## Survey of band gaps in crystals of space group I-4

Using the unnamed code with HISS, we computed the band gaps for a set of 9 crystals of space group I-4, listed in the table that follows. All calculations start from structures relaxed earlier with HSE06. The column with the mean atomic mass needs no calculation, since it follows from the chemical formula.

```
crystal	band gap (eV)	mean atomic mass (u)
Li2HgSiSe4	3.319	69.80
BeAg2SnS4	2.662	58.96
CuAgHgSiTe4	1.009	113.81
MnCuAgSiTe4	1.676	95.60
ZnCuAgSiTe4	1.321	96.91
InAg2BS4	2.705	58.70
Cd2SiSnP4	2.393	61.94
CdCuAgSiTe4	1.495	102.79
GaAg2BS4	3.379	53.06
```

Among these crystals, GaAg2BS4 has the largest band gap, at 3.379 eV, while CuAgHgSiTe4 has the smallest band gap, at 1.009 eV. As a rule, though not without exceptions, a crystal with a larger band gap in this table has a lower mean atomic mass. An exception to this trend shows up with Li2HgSiSe4 and BeAg2SnS4. Although Li2HgSiSe4 has the larger band gap of the two (3.319 eV against 2.662 eV), its mean atomic mass is higher, at 69.80 u against 58.96 u. The mean band gap is 1.375 eV among the 4 crystals that contain copper and 2.892 eV among the rest. Not every crystal here is known to be makeable. Calculations of this kind can't settle that, and some exist only on paper.